Crystals of three elements: calculated minimum direct gap, density and mean nearest-neighbour distance

We calculated the minimum direct gap, density and mean nearest-neighbour distance of 14 crystals of three elements with revPBE in SIESTA, and the table collects the results.

```
crystal            minimum direct gap (eV)  density (g/cm³)  mean nearest-neighbour distance (Å)
CdPbS2 (R-3m)                          1.2            6.492                               2.8591
TaTl3Se4 (I-43m)                       2.3            6.734                               2.7717
Ga6AsP5 (P3m1)                         0.9            4.054                               2.4246
ZrGeN2 (R-3m)                          1.1            5.940                               2.3161
Sc3InN4 (R-3m)                         1.7            5.232                               2.2816
Hf3SnO8 (P-43m)                        3.6            9.384                               2.0977
MgRh2O4 (spinel)                       1.1            5.914                               2.0641
HfTiO4 (I-4m2)                         2.4            6.096                               2.0079
AlBiO3 (P6_3/mmc)                      1.6            6.925                               2.0011
Hf3TiO8 (I-42m)                        3.4            8.685                               1.9929
Hf3SiO8 (P-43m)                        4.2            8.888                               1.9220
ZnWO4 (P2/c)                           2.9            7.395                               1.8990
HfGeO4 (F-43m)                         4.7            3.303                               1.8038
Si2SnO6 (C222)                         3.1            3.004                               1.6748
```

Crystals with a larger mean nearest-neighbour distance mostly have a smaller minimum direct gap. For TaTl3Se4 and MgRh2O4, the mean nearest-neighbour distance is 2.7717 Å and 2.0641 Å, and the minimum direct gap is 2.3 eV and 1.1 eV. Here the crystal with the larger mean nearest-neighbour distance has the larger minimum direct gap, against the tendency. The largest minimum direct gap belongs to HfGeO4, at 4.7 eV. The smallest belongs to Ga6AsP5, at 0.9 eV. A slight overestimate of volume is typical of revPBE, so its densities come out slightly too low.